For 10 films that contain zinc I calculated the ionisation energy and minimum direct gap with PBE+D3, using GPAW 26.7.0. The results are in the table. The structures were relaxed beforehand with PBE, not with the method used here.

| crystal | crystal structure | film | ionisation energy (eV) | minimum direct gap (eV) |
|---|---|---|---|---|
| ZnBe3O4(010) | Amm2 | 6.8 Å | 4.306 | 0.50 |
| MgZnSe2(11-20) | P3m1 | 8.3 Å | 6.048 | 2.36 |
| ZnO(001) | rock salt | 13.0 Å | 5.202 | 1.96 |
| ZnCdTe2(11-20) | P3m1 | 9.0 Å | 5.388 | 1.77 |
| MgZnCdTe3(11-20) | P3m1 | 6.8 Å | 5.406 | 1.82 |
| ZnSnO3(100) | C2/m | 10.4 Å | 6.749 | 1.67 |
| ZnS(11-20) | wurtzite | 7.7 Å | 6.276 | 2.67 |
| Zn2SeS(10-10) | P6_3mc | 6.8 Å | 5.713 | 1.63 |
| ZnSn2O5(001) | Cmcm | 15.6 Å | 6.480 | 0.70 |
| Zn2TeSe(11-20) | P3m1 | 8.4 Å | 5.551 | 1.85 |

The ionisation energy and the minimum direct gap do not appear to be related in any clear way here. I get the highest ionisation energy for ZnSnO3(100), at 6.749 eV, and the lowest ionisation energy for ZnBe3O4(010), at 4.306 eV.